The values in the table were obtained from MS2 calculations in GPAW and cover the minimum direct gap and effective hole mass of 7 crystals that contain silicon. The geometries came from an earlier relaxation with PBEsol.

| crystal | minimum direct gap (eV) | hole mass (mₑ) |
|---|---|---|
| HfSi2SnO8 (I-4m2) | 3.42 | 2.3 |
| SiSn3C4 (P-43m) | 1.83 | 0.5 |
| SnSiO4 (P-4m2) | 2.10 | 1.5 |
| TiNiSi (half-Heusler) | 1.41 | 1.1 |
| Si2N2O (Cmc2_1) | 5.43 | 2.4 |
| ZrSiC2 (P6_3mc) | 1.06 | 0.7 |
| HfNiSi (half-Heusler) | 1.21 | 0.7 |

Of the crystals in the table, Si2N2O had the largest effective hole mass, at 2.4 mₑ, and SiSn3C4 the smallest effective hole mass, at 0.5 mₑ. A larger minimum direct gap tended to go with a larger effective hole mass in this set.

Comparing SiSn3C4 with ZrSiC2 went against the tendency: the minimum direct gap of SiSn3C4 was larger (1.83 eV against 1.06 eV), yet its effective hole mass was smaller (0.5 mₑ against 0.7 mₑ). Averaged over the 3 crystals that contain oxygen, the effective hole mass was 2.1 mₑ. For the other crystals, the mean was 0.8 mₑ.